**Calculated minimum direct gaps of crystals that contain oxygen**

For 16 crystals that contain oxygen, the minimum direct gaps were calculated with HSE06@PBE. The calculations were run in GPAW, and the results are collected in the table below. Structural relaxation preceded these calculations and was done with PBEsol. The mean atomic mass is determined by the formula and does not depend on the calculations.

```
crystal    structure  mean atomic mass (u)  minimum direct gap (eV)
HfZn2SiO6         R3                 43.33                    5.397
Zr2HfO6        P-3m1                 50.77                    5.641
HfSiO4          P2_1                 45.10                    6.416
Ba2YNbO6       Fm-3m                 55.25                    4.910
CsAlO2         Fd-3m                 47.97                    6.230
HfPbSO2       P4/mmm                 89.95                    2.014
NaSr2ClO6      Fm-3m                 32.97                    3.174
HfSiSn2O8       Cmm2                 47.67                    3.834
MgZnW2O8          P2                 48.78                    5.018
HfSnPb2O6     P4/mmm                 80.76                    3.624
HfSi2O6         C222                 36.74                    6.967
GaIn3O6           Pm                 51.02                    2.645
ZrHfO4        I4_1/a                 55.62                    6.279
Mg2GeS2O2         Cm                 31.05                    2.164
LaSO            Cmce                 62.32                    3.115
Si3SnO8         P2/m                 27.58                    4.994
```

The mean atomic mass does not follow the minimum direct gap in any evident way. The minimum direct gap hardly separates Ba2YNbO6 (4.910 eV) from Si3SnO8 (4.994 eV). The mean atomic mass does, with 55.25 u against 27.58 u. The minimum direct gap ranges from 2.014 eV for HfPbSO2 to 6.967 eV for HfSi2O6. A mean minimum direct gap of 2.431 eV is found for the 3 crystals that contain sulfur. The rest of the table gives a mean of 5.010 eV. Whether each of these crystals can actually be made is not shown by such calculations. Some are known only on paper.